The table below lists the minimum optical phonon frequency and elastic constant C44 of 17 crystals of space group P-6m2. All values were calculated with PBEsol in the unnamed code.

| crystal | min. optical phonon at Γ (cm⁻¹) | C44 (GPa) |
|---|---|---|
| V3MoN4 | 259.6 | 260 |
| TaW2CN2 | 123.1 | 227 |
| CrMo3N4 | 114.6 | 225 |
| Ta3MoN4 | 155.0 | 192 |
| HfNb3N4 | 99.1 | 179 |
| Nb3MoN4 | 115.0 | 158 |
| Zr2W3N5 | 74.6 | 157 |
| NiRu5 | 83.8 | 152 |
| TiAlWC | 68.3 | 138 |
| TaRh6Mo | 120.4 | 133 |
| TaCo6W | 109.2 | 132 |
| TaNi6Si4 | 98.9 | 108 |
| CuIr3 | 77.1 | 92 |
| TaPt6Mo | 79.1 | 87 |
| LuGaIn2O6 | 56.3 | 64 |
| ZrNbRuC | 48.6 | 56 |
| K2ZnCdAs2 | 42.6 | 13 |

Of all the crystals in the table, V3MoN4 has the highest minimum optical phonon frequency, at 259.6 cm⁻¹, and K2ZnCdAs2 has the lowest minimum optical phonon frequency, at 42.6 cm⁻¹. Comparing any two crystals in the table, the one with the higher minimum optical phonon frequency will usually have the higher elastic constant C44 too. This is a general pattern rather than a rule without exceptions. We can see an exception when we compare TaRh6Mo with HfNb3N4. TaRh6Mo has the higher minimum optical phonon frequency (120.4 cm⁻¹ against 99.1 cm⁻¹), and yet its elastic constant C44 of 133 GPa is lower than the 179 GPa of HfNb3N4. It helps to compare groups. Among the 6 crystals that contain molybdenum, the minimum optical phonon frequency averages 140.6 cm⁻¹, whereas the remaining crystals average 80.1 cm⁻¹.